# A data brief on crystals of space group Immm that contain tin: volume per atom, formation energy and maximum zone-centre phonon frequency without LO shift

For 11 crystals of space group Immm that contain tin, the volume per atom, formation energy and maximum zone-centre phonon frequency without LO shift were calculated with SevenNet-l3i5, using SevenNet 0.13.0, and are listed in the table.

```
crystal     volume per atom (Å³)  formation energy (eV/atom)  max. phonon at Γ, no LO shift (cm⁻¹)
Sn2SN2                     17.50                       0.124                                 642.3
CuAg2PtSn2                 19.35                      -0.082                                 158.8
CuAg2PdSn2                 19.31                      -0.093                                 158.9
GaSnBr5                    35.31                      -0.744                                 162.9
GaSnCl5                    29.37                      -0.968                                 253.9
Mg2SnS3                    20.23                      -1.006                                 252.1
SiSnPb2O8                  12.41                      -1.354                                 697.7
SiGe2SnO8                  10.01                      -1.790                                 840.3
Si3SnO8                     9.09                      -2.243                                 879.7
GaSnF5                     16.32                      -2.492                                 508.6
Hf2SiSnO8                  11.46                      -2.746                                 775.0
```

Crystals with a higher maximum zone-centre phonon frequency without LO shift tend to have a lower formation energy. One exception is Sn2SN2. Its maximum zone-centre phonon frequency without LO shift of 642.3 cm⁻¹ is higher than the 162.9 cm⁻¹ of GaSnBr5, but its formation energy, 0.124 eV/atom, is higher than that of GaSnBr5, -0.744 eV/atom. The highest formation energy in the table belongs to Sn2SN2, at 0.124 eV/atom, and the lowest to Hf2SiSnO8, at -2.746 eV/atom. Of the crystals listed, 4 contain oxygen. Their mean formation energy is -2.033 eV/atom, compared with -0.752 eV/atom for the others.